Below you will find 7 films that contain lanthanum, each with its minimum direct gap and electron affinity as calculated in VASP with HSE06. Before these calculations, the structures were relaxed with r2SCAN, which is a different method from the one used for the values here.

```
crystal           crystal structure   film  minimum direct gap (eV)  electron affinity (eV)
LaLuO3(11-20)                  P3m1  7.5 Å                    4.149                    1.23
LaCuO2(11-20)                  R-3m  3.8 Å                    3.722                    1.42
LaCuSeO(100)                 P4/nmm  6.0 Å                    1.872                    2.02
LaVO4(110)                 I4_1/amd  7.9 Å                    4.421                    3.69
LaSeF(11-20)               P6_3/mmc  4.2 Å                    2.748                    3.71
LaBiTe2O(110)                P4/nmm  8.5 Å                    0.924                    3.90
La2ZnNiO6(11-20)                R-3  8.2 Å                    1.774                    5.39
```

On the whole, the electron affinity goes down as the minimum direct gap goes up: where the minimum direct gap is larger, the electron affinity is mostly smaller. An example that does not fit is LaVO4(110), whose minimum direct gap of 4.421 eV is larger than the 3.722 eV of LaCuO2(11-20), while its electron affinity, at 3.69 eV, is larger than the 1.42 eV of LaCuO2(11-20). The minimum direct gap ranges from 0.924 eV for LaBiTe2O(110) up to 4.421 eV for LaVO4(110).